Crystals of space group I4mm compared by maximum atomic spin moment and mean nearest-neighbour distance

We calculated the maximum atomic spin moment and mean nearest-neighbour distance for 14 crystals of space group I4mm with PBEsol in the unnamed plane-wave code, and the results are listed below. The mean atomic mass is worked out from the formula, not from the calculations.

<table>
<tr><th>crystal</th><th>max. spin moment of an atom (μB)</th><th>mean nearest-neighbour distance (Å)</th><th>mean atomic mass (u)</th></tr>
<tr><td>Ca3ZrOsO7</td><td>0.059</td><td>2.09</td><td>42.8</td></tr>
<tr><td>HfTi3CrN5</td><td>1.973</td><td>2.06</td><td>44.4</td></tr>
<tr><td>Sr3ZrRhO7</td><td>0.569</td><td>2.13</td><td>47.4</td></tr>
<tr><td>SrCdRuO4</td><td>0.087</td><td>2.05</td><td>52.2</td></tr>
<tr><td>Mn2Fe2Co</td><td>2.429</td><td>2.40</td><td>56.1</td></tr>
<tr><td>Fe2CoNi2</td><td>2.707</td><td>2.39</td><td>57.6</td></tr>
<tr><td>Fe2SiGe3</td><td>0.153</td><td>2.40</td><td>59.6</td></tr>
<tr><td>TaCrN2</td><td>1.565</td><td>2.06</td><td>65.2</td></tr>
<tr><td>Sr2Mn2ZnAs3</td><td>2.662</td><td>2.70</td><td>71.9</td></tr>
<tr><td>AlIn3Co2Ni2</td><td>0.673</td><td>2.59</td><td>75.8</td></tr>
<tr><td>EuAl3Pt</td><td>6.651</td><td>2.61</td><td>85.6</td></tr>
<tr><td>Sr2Mn2ZnSb3</td><td>3.111</td><td>2.86</td><td>89.5</td></tr>
<tr><td>LuVAg</td><td>2.008</td><td>2.83</td><td>111.3</td></tr>
<tr><td>Sr2Mn2ZnBi3</td><td>3.473</td><td>2.93</td><td>122.2</td></tr>
</table>

- As a general tendency, the mean nearest-neighbour distance is larger where the maximum atomic spin moment is larger.
- The trend is not followed by HfTi3CrN5 and Fe2SiGe3. The maximum atomic spin moment of HfTi3CrN5 is larger (1.973 μB, against 0.153 μB for Fe2SiGe3), while the mean nearest-neighbour distance of HfTi3CrN5, at 2.06 Å, is smaller than the 2.40 Å of Fe2SiGe3.
- Likewise, Fe2CoNi2 has a larger maximum atomic spin moment than AlIn3Co2Ni2 (2.707 μB and 0.673 μB), and still its mean nearest-neighbour distance (2.39 Å) is smaller than that of AlIn3Co2Ni2 (2.59 Å).
- The largest maximum atomic spin moment belongs to EuAl3Pt (6.651 μB), and the smallest to Ca3ZrOsO7 (0.059 μB).
- Look at the series Sr2Mn2ZnAs3 2.662 μB, Sr2Mn2ZnSb3 3.111 μB, Sr2Mn2ZnBi3 3.473 μB. Only one element is swapped, each time for the next one down its group, and the maximum atomic spin moment goes up every time.